Crystals that contain silicon compared by elastic constant C12 and Young's modulus

This section collects elastic constant C12 and Young's modulus for 8 crystals that contain silicon. The values are results of GFN1-xTB calculations carried out with tblite.

| crystal | structure | C12 (GPa) | Young's modulus (GPa) |
|---|---|---|---|
| SiSn | P6_3mc | 55.01 | 55 |
| Si2Sn | P3m1 | 42.51 | 79 |
| Si5Ge3Sn2 | R3m | 50.38 | 81 |
| Si5Ge7 | P3 | 52.80 | 95 |
| Si2PbN4 | R3m | 86.46 | 275 |
| Si4PbC5 | I-4m2 | 51.55 | 287 |
| SiC | P-6m2 | 113.57 | 303 |
| Si5PbN8 | F-43m | 122.92 | 334 |

There is a general tendency for the elastic constant C12 to be higher in crystals whose Young's modulus is higher. An exception is found in Si5Ge3Sn2 and SiSn. The Young's modulus is 81 GPa for Si5Ge3Sn2 and 55 GPa for SiSn, so Si5Ge3Sn2 has the higher Young's modulus, while its elastic constant C12, 50.38 GPa, is lower than that of SiSn, 55.01 GPa. Among these crystals, Si5PbN8 has the highest elastic constant C12 (122.92 GPa), while Si2Sn has the lowest (42.51 GPa). Averaged over the 3 crystals that contain tin, the elastic constant C12 is 49.30 GPa. For the remaining crystals the average is 85.46 GPa.